**Germanium vacancies in crystals that contain tin: maximum shift of a host atom and outward shift of the neighbours**

Each row is one of 16 germanium vacancies in crystals that contain tin. The columns hold maximum shift of a host atom and outward shift of the neighbours. The values come from PBEsol calculations run in GPAW 26.7.0.

\begin{tabular}{lrrrr}
\hline
crystal & crystal structure & defect & max. shift of a host atom (Å) & mean outward shift of neighbours (Å) \\
\hline
Si6Ge5Sn & P3m1 & Ge vacancy (site 4 of 5), cell of 35 atoms & 2.313 & -0.599 \\
Si5Ge6Sn & Cm & Ge vacancy (site 4 of 6), cell of 35 atoms & 2.077 & -0.609 \\
SiGe5Sn2 & P3m1 & Ge vacancy (site 1 of 5), −2.4\% biaxial strain in the (0001) plane, cell of 31 atoms & 1.977 & -0.593 \\
Si6GeSn & Pm & Ge vacancy, cell of 31 atoms & 1.256 & -0.431 \\
Ge7Sn5 & C2 & Ge vacancy (site 1 of 4), cell of 23 atoms & 1.039 & -0.113 \\
Si5Ge2SnC4 & Cm & Ge vacancy (next to 4 Si), cell of 23 atoms & 0.770 & -0.292 \\
Si8Ge3Sn & P3m1 & Ge vacancy (site 2 of 3), cell of 35 atoms & 0.647 & -0.411 \\
Si7Ge3Sn2 & P3m1 & Ge vacancy (site 2 of 3), cell of 35 atoms & 0.575 & -0.351 \\
Ge6SnC & P3m1 & Ge vacancy (site 6 of 6), cell of 31 atoms & 0.564 & -0.198 \\
Si3Ge4Sn & Pmm2 & Ge vacancy (next to 2 Si and 2 Sn), cell of 31 atoms & 0.556 & -0.373 \\
Si2GeSnC2 & P3m1 & Ge vacancy, cell of 23 atoms & 0.490 & -0.445 \\
Ge3Sn & P6\_3mc & Ge vacancy (next to 1 Ge and 3 Sn), cell of 31 atoms & 0.405 & -0.403 \\
Ge3SnTe2Se2 & Pm & Ge vacancy (next to 4 Se and 2 Te), cell of 31 atoms & 0.352 & 0.023 \\
Si5Ge5Sn2 & Pm & Ge vacancy (site 3 of 5), cell of 23 atoms & 0.315 & -0.273 \\
Ge3Sn3N8 & R-3m & Ge vacancy (6-fold site), cell of 27 atoms & 0.119 & 0.117 \\
GeSnTe2 & P4/mmm & Ge vacancy, cell of 31 atoms & 0.080 & 0.079 \\
\hline
\end{tabular}

Where the maximum shift of a host atom is larger, the outward shift of the neighbours is usually smaller. Compare the Ge vacancy in Ge7Sn5 with the Ge vacancy in Si2GeSnC2. The maximum shift of a host atom of the Ge vacancy in Ge7Sn5, 1.039 Å, is larger than the 0.490 Å of the Ge vacancy in Si2GeSnC2. The outward shift of the neighbours of the Ge vacancy in Ge7Sn5, -0.113 Å, is larger than the -0.445 Å of the Ge vacancy in Si2GeSnC2. This goes against the tendency. The outward shift of the neighbours ranges from -0.609 Å for the Ge vacancy in Si5Ge6Sn to 0.117 Å for the Ge vacancy in Ge3Sn3N8.